**Results for crystals with the Heusler structure: entropy at 298 K, heat capacity at 300 K, elastic constant C12 and maximum zone-centre phonon frequency without LO shift**

Calculated entropy at 298 K, heat capacity at 300 K, elastic constant C12 and maximum zone-centre phonon frequency without LO shift are given for 9 crystals with the Heusler structure. The calculations used PBEsol and were run in Quantum ESPRESSO.

| crystal | entropy at 298 K (J/(K·mol of atoms)) | isobaric heat capacity at 300 K (J/(K·mol of atoms)) | C12 (GPa) | max. phonon at Γ, no LO shift (cm⁻¹) |
|---|---|---|---|---|
| LiAl2Pd | 24.5 | 22.2 | 95.50 | 433.92 |
| NbAlRu2 | 25.8 | 22.8 | 160.20 | 308.37 |
| Li2AgAu | 33.9 | 23.4 | 59.02 | 404.07 |
| LiGa2Pt | 34.0 | 23.8 | 110.93 | 351.39 |
| LiGa2Pd | 33.5 | 23.9 | 93.98 | 359.57 |
| AlRu2W | 31.6 | 24.0 | 269.73 | 315.37 |
| MgNi2Sn | 33.5 | 24.4 | 113.37 | 289.18 |
| LiIn2Pd | 37.7 | 24.4 | 74.89 | 315.50 |
| ScInPd2 | 39.4 | 25.0 | 124.24 | 215.48 |

The highest entropy at 298 K in the table belongs to ScInPd2 (39.4 J/(K·mol of atoms)), the lowest to LiAl2Pd (24.5 J/(K·mol of atoms)). The heat capacity at 300 K and the entropy at 298 K broadly rise together: a higher heat capacity at 300 K usually comes with a higher entropy at 298 K. A counterexample is AlRu2W against Li2AgAu: its heat capacity at 300 K is higher (24.0 J/(K·mol of atoms) against 23.4 J/(K·mol of atoms)), but its entropy at 298 K of 31.6 J/(K·mol of atoms) is lower than the 33.9 J/(K·mol of atoms) of Li2AgAu. Another case: with heat capacity at 300 K values of 24.4 J/(K·mol of atoms) for MgNi2Sn and 23.8 J/(K·mol of atoms) for LiGa2Pt, MgNi2Sn has the higher heat capacity at 300 K, while its entropy at 298 K of 33.5 J/(K·mol of atoms) is lower than the value of 34.0 J/(K·mol of atoms) found for LiGa2Pt. Averaged over the 3 crystals that contain aluminium, the entropy at 298 K is 27.3 J/(K·mol of atoms), against 35.3 J/(K·mol of atoms) for the remaining crystals. Replacing one element by the next one down its group increases the entropy at 298 K at every step: LiAl2Pd 24.5 J/(K·mol of atoms), LiGa2Pd 33.5 J/(K·mol of atoms), LiIn2Pd 37.7 J/(K·mol of atoms).